**Net spin moments per atom of crystals that contain vanadium**

Below are calculated values of net spin moments per atom for 17 crystals that contain vanadium. The calculations used SCAN in VASP. Before these calculations, each structure had been relaxed with PBEsol. Unlike the other columns, the mean atomic mass follows directly from the formula.

```
crystal            mean atomic mass (u)  net moment per atom (μB)
V2TeO2 (I4_1md)                    52.3                     0.656
VPb2SbO6 (Amm2)                    68.3                     0.167
VNi2Pd3Si2Ge (Pm)                  68.5                     0.244
Ti3VO6 (Pm)                        29.1                     0.037
KVS2 (R3m)                         38.5                     0.500
NbVO4 (Cmmm)                       34.6                     0.326
Mg2VBiN4 (I-4m2)                   45.6                     0.180
Li2VS2 (Fmm2)                      25.8                     0.400
VAlHN2 (P-6m2)                     21.4                     0.172
LaV2PbO5 (P4/mmm)                  58.7                     0.356
VO2 (C2/m)                         27.6                     0.333
VMoSe4 (Pc)                        77.1                     0.277
LiV2O4 (spinel)                    24.7                     0.429
NbVO4 (I-4m2)                      34.6                     0.330
Hf3VO8 (C2/m)                      59.5                     0.083
Li2VSeS (Cmm2)                     35.2                     0.499
HfVO4 (Pmn2_1)                     48.9                     0.167
```

These data show no clear trend of net spin moment per atom with mean atomic mass. The 3 crystals that contain sulfur have a mean net spin moment per atom of 0.466 μB. The others have a mean of 0.268 μB. The net spin moment per atom is largest for V2TeO2, with 0.656 μB. It is smallest for Ti3VO6, with 0.037 μB.